Here are 9 crystals that contain nickel together with their band gap on the k-point mesh, maximum atomic spin moment and volume per atom. These values are calculated, not measured: the method is PBE+U, and the program is VASP. Gaps under 0.1 eV are given as zero. The mean atomic mass listed here follows from the formula and does not depend on the calculations.

| crystal | gap on the k-point mesh (eV) | mean atomic mass (u) | max. spin moment of an atom (μB) | volume per atom (Å³) |
|---|---|---|---|---|
| FeNiSiO4 (Pnma) | 3.01 | 29.52 | 3.75 | 10.97 |
| Ta2Cd2NiO8 (C2/c) | 2.73 | 59.49 | 1.81 | 12.56 |
| Na3Ni2SbO6 (C2/m) | 2.36 | 33.68 | 1.77 | 11.23 |
| FeNi2As2O8 (Cmce) | 1.91 | 34.70 | 3.75 | 11.19 |
| CoNi2O4 (spinel) | 0.00 | 34.33 | 3.08 | 10.09 |
| GdNi10Si2 (Immm) | 0.00 | 61.57 | 6.89 | 12.08 |
| Mn4Ni3PbO12 (R-3) | 0.00 | 39.75 | 3.90 | 10.34 |
| Mn3ZnNi4O12 (Im-3) | 0.00 | 32.85 | 3.89 | 9.83 |
| Eu3Ni7BC (P6_3/mmc) | 0.00 | 74.13 | 6.77 | 14.14 |

Comparing the columns, crystals with a larger band gap on the k-point mesh mostly have a smaller maximum atomic spin moment. Compare FeNiSiO4 and Na3Ni2SbO6. FeNiSiO4 has the larger band gap on the k-point mesh, 3.01 eV against 2.36 eV. But its maximum atomic spin moment, 3.75 μB, is larger than the 1.77 μB of Na3Ni2SbO6. The maximum atomic spin moment ranges from 1.77 μB for Na3Ni2SbO6 up to 6.89 μB for GdNi10Si2.